## Table of Fermi velocity and density of states at the Fermi level for crystals of two elements

Here we look at 6 crystals of two elements. Their Fermi velocity and density of states at the Fermi level were calculated with PW91 in PySCF 2.15.1 and are given in the table. We took the crystal structures as relaxed beforehand with PBEsol.

```
crystal	structure	mean Fermi velocity (×10⁵ m/s)	DOS at the Fermi level (states/eV per atom)
TaN	wurtzite	2.872	0.22
TaN	NiAs type	4.508	0.29
NiSi2	fluorite	6.763	0.29
NiSi2	I4/mmm	6.259	0.57
TaN	zinc blende	3.622	0.70
TbAs	rock salt	4.124	0.96
```

We see no clear link between the Fermi velocity and the density of states at the Fermi level among these crystals. TbAs has the highest density of states at the Fermi level here, 0.96 states/eV per atom, while TaN (wurtzite) has the lowest density of states at the Fermi level, 0.22 states/eV per atom.